For 19 crystals of two elements, the density and volume per atom were calculated with PBE, using VASP 6.6.1, and the results are collected in the following table. The column of mean atomic masses was derived from the formulas, not from the calculations.

```
crystal,mean atomic mass (u),density (g/cm³),volume per atom (Å³)
SiC5 (P3m1),14.69,3.35,7.3
LaOs3 (P4mm),177.40,16.52,17.8
Hf5C3 (P4/mmm),116.06,10.35,18.6
SbAs (R3m),98.34,6.10,26.8
Hf5S3 (P-6m2),123.58,10.91,18.8
CuSb2 (C2/m),102.36,7.30,23.3
SiAs3 (Fm-3m),63.21,5.81,18.1
MoSi2 (Cmmm),50.71,4.36,19.3
Be5Te (P321),28.78,3.96,12.1
MgGe (rock salt),48.47,3.67,21.9
CdSi2 (P6_3/mmc),56.19,4.38,21.3
SiGe2 (Imma),57.78,4.25,22.6
BaH (Pnma),69.17,4.09,28.1
Zr2F (P4_2/nmc),67.15,5.93,18.8
Hf4Si (P4/nbm),148.41,11.42,21.6
TiSi5 (P6/mmm),31.38,3.59,14.5
MoAs3 (P6_3/mmc),80.18,7.31,18.2
Ti6Ge (P-62m),51.40,5.02,17.0
Fe3I (Cu3Au type),73.61,8.07,15.2
```

- As a rule, though not without exceptions, the mean atomic mass is higher for those crystals whose density is higher.
- Exceptions do occur. For Ti6Ge, a density of 5.02 g/cm³ is found together with a mean atomic mass of 51.40 u, and for BaH, a density of 4.09 g/cm³ together with a mean atomic mass of 69.17 u. Thus Ti6Ge has the higher density, but its mean atomic mass is lower.
- For BaH, the volume per atom is 28.1 Å³, whereas for Ti6Ge it is 17.0 Å³. This difference is large enough that BaH is the less dense crystal, even though its atoms are heavier on average.
- The highest density in the table is found for LaOs3, at 16.52 g/cm³, and the lowest density for SiC5, at 3.35 g/cm³.